The table below lists the change in volume per atom, substitution energy and distance to the site's neighbours of 9 zirconium-doped crystals, all calculated with PET-MAD-S 1.6 in UPET.

```
crystal    crystal structure                      defect  change in volume (%)  substitution energy (eV)  mean distance to neighbours (Å)
Hf2TaNbN4               P3m1  Zr-doped, cell of 32 atoms                 0.761                     -1.38                             2.26
Ta3Mo2C5                C2/m  Zr-doped, cell of 30 atoms                 0.834                     -0.80                             2.28
HfN                rock salt  Zr-doped, cell of 54 atoms                 0.192                     -0.22                             2.31
Y5Ir3                 P4/ncc  Zr-doped, cell of 32 atoms                -0.616                     -0.16                             3.07
Hf2S                P6_3/mmc  Zr-doped, cell of 24 atoms                 0.385                     -0.08                             2.65
WMo2               CdI2 type  Zr-doped, cell of 27 atoms                 0.870                     -0.04                             2.81
ScHf5                  P-62m  Zr-doped, cell of 36 atoms                -0.024                      0.04                             3.18
Ti2Pd                 I4/mmm  Zr-doped, cell of 27 atoms                 1.487                      0.18                             2.99
NaGa4                 I4/mmm  Zr-doped, cell of 25 atoms                 0.340                      0.32                             3.39
```

No crystal here goes above the substitution energy of Zr-doped NaGa4, which is 0.32 eV, or below that of Zr-doped Hf2TaNbN4, which is -1.38 eV. On the whole, crystals with a larger distance to the site's neighbours also have a higher substitution energy, though not every pair follows this. Not every crystal fits, though. Zr-doped Y5Ir3 has a larger distance to the site's neighbours than Zr-doped WMo2 (3.07 Å against 2.81 Å), yet a lower substitution energy (-0.16 eV against -0.04 eV).

We treat the defects as neutral, with energies given for exchange of atoms with the pure elements.